For 7 sheets that contain oxygen we calculated the layer spacing, energy above the bulk, minimum direct gap and mean nearest-neighbour distance with PBE+D3(BJ) in VASP 6.6.1, and the results are in the table below.

| crystal | form | layer spacing (Å) | energy above the bulk (J/m²) | minimum direct gap (eV) | mean nearest-neighbour distance (Å) |
|---|---|---|---|---|---|
| Li4I2O | 2 layers | 7.575 | 0.41 | 4.61 | 2.1847 |
| BiClO | 3 layers | 7.405 | 0.44 | 3.11 | 2.5742 |
| SnPbO2 | 5 layers | 4.973 | 0.48 | 1.60 | 2.2786 |
| TaNbMo2O11 | 2 layers | 8.459 | 0.48 | 2.35 | 1.8126 |
| SnO | 5 layers | 4.780 | 0.58 | 1.76 | 2.2444 |
| CdBiClO2 | 2 layers | 6.043 | 0.84 | 3.06 | 2.2432 |
| Hg6Si2O7 | 2 layers | 3.709 | 0.97 | 1.76 | 1.8417 |

The highest energy above the bulk in the table belongs to Hg6Si2O7 (0.97 J/m²), the lowest energy above the bulk to Li4I2O (0.41 J/m²). On the whole, the layer spacing and the energy above the bulk move in opposite directions: a larger layer spacing tends to come with a lower energy above the bulk. The trend breaks for TaNbMo2O11 and BiClO. TaNbMo2O11 has a layer spacing of 8.459 Å and BiClO one of 7.405 Å, yet the energy above the bulk is 0.48 J/m² for TaNbMo2O11 and 0.44 J/m² for BiClO, so higher for TaNbMo2O11.